**Computed effective hole mass, lattice parameter c and volume per atom for a set of crystals of space group R-3**

Each row gives the effective hole mass, lattice parameter c and volume per atom of one of 9 crystals of space group R-3, as calculated with LDA in GPAW 26.7.0.

```
crystal	hole mass (mₑ)	c (Å)	volume per atom (Å³)
Li2SbPO6	2.106	12.74	8.59
Li2MoGeO6	1.914	12.97	9.25
Li2VSbO6	1.735	13.33	9.46
MgHfB2O6	2.077	14.80	9.46
MgGeO3	1.990	13.62	9.52
MgTiBi2O6	0.940	13.17	11.85
La2YAlO6	1.412	13.40	12.53
HfSnO3	0.531	19.81	16.29
MgGeS3	0.648	16.91	18.34
```

The largest effective hole mass in the table belongs to Li2SbPO6 (2.106 mₑ), the smallest to HfSnO3 (0.531 mₑ). Crystals with a larger effective hole mass mostly have a smaller volume per atom. Compare MgHfB2O6 with Li2MoGeO6: effective hole mass 2.077 mₑ against 1.914 mₑ, volume per atom 9.46 Å³ against 9.25 Å³. The effective hole mass of MgHfB2O6 is larger, yet its volume per atom is larger.